The table lists distance to the site's neighbours and maximum gap near the Fermi level for 8 nickel-doped crystals, calculated with LDA in VASP 6.6.1.

| crystal | crystal structure | defect | mean distance to neighbours (Å) | max. gap near the Fermi level (eV) |
|---|---|---|---|---|
| SrTiO3 | cubic perovskite | Ni-doped, cell of 40 atoms | 1.8742 | 0.42 |
| BaZrO3 | cubic perovskite | Ni-doped, cell of 35 atoms | 1.9236 | 1.94 |
| BaTiO3 | cubic perovskite | Ni-doped, cell of 40 atoms | 1.9264 | 0.57 |
| Li3FeF6 | P-31m | Ni-doped, cell of 30 atoms | 1.9286 | 1.15 |
| RbLiO | P6_3/mmc | Ni-doped, cell of 24 atoms | 1.9723 | 0.52 |
| MgZnO2 | R-3m | Ni-doped, cell of 28 atoms | 2.0894 | 1.33 |
| LiZnP | half-Heusler | Ni-doped, cell of 48 atoms | 2.3589 | 0.91 |
| LiAgCl2 | I4_1/amd | Ni-doped, cell of 32 atoms | 2.5159 | 0.33 |

Sorting the entries by maximum gap near the Fermi level does not bring the distance to the site's neighbours into any clear order. The maximum gap near the Fermi level is largest for Ni-doped BaZrO3 (1.94 eV) and smallest for Ni-doped LiAgCl2 (0.33 eV).